# Maximum shift of a host atom, outward shift of the neighbours and defect formation energy of point defects in crystals that contain selenium

The table lists maximum shift of a host atom, outward shift of the neighbours and defect formation energy for 8 point defects in crystals that contain selenium. All values were calculated with PBE in GPAW.

| crystal | crystal structure | defect | max. shift of a host atom (Å) | mean outward shift of neighbours (Å) | defect formation energy (eV) |
|---|---|---|---|---|---|
| GeSnSe4 | – | Sn vacancy, sheet, cell of 35 atoms | 0.69 | −0.164 | 3.534 |
| Ga2SeS | – | S-on-Se antisite, sheet, cell of 48 atoms | 0.07 | 0.013 | −0.149 |
| Al2SeS | Pmn2_1 | Al vacancy (next to 1 Al and 3 S), cell of 31 atoms | 0.78 | 0.143 | 2.898 |
| B2SeC | R3m | B vacancy (3-fold site), cell of 27 atoms | 0.37 | 0.365 | 2.557 |
| Sn2Pb3SeS4 | Cm | Sn-on-Pb antisite (site 3 of 3), cell of 30 atoms | 0.09 | −0.041 | 0.279 |
| CdPb2SeS2 | P3m1 | S vacancy (next to 3 Cd and 3 Pb), cell of 23 atoms | 0.20 | 0.005 | 2.177 |
| Cd4Se3S | Pm-3m | Se-on-S antisite, cell of 32 atoms | 0.06 | 0.062 | −0.023 |
| Cd2SeS | R-3m | Se-on-S antisite, cell of 28 atoms | 0.07 | 0.065 | 0.064 |

- On the whole, maximum shift of a host atom follows defect formation energy: where the defect formation energy is higher, the maximum shift of a host atom tends to be larger.
- Compare the Sn vacancy in GeSnSe4 with the Al vacancy in Al2SeS. The Sn vacancy in GeSnSe4 has the higher defect formation energy, 3.534 eV against 2.898 eV, and still its maximum shift of a host atom of 0.69 Å is smaller than the 0.78 Å of the Al vacancy in Al2SeS.
- Defect formation energy ranges from −0.149 eV for the S-on-Se antisite in Ga2SeS up to 3.534 eV for the Sn vacancy in GeSnSe4.

The energies assume neutral defects and atoms exchanged with the pure elements.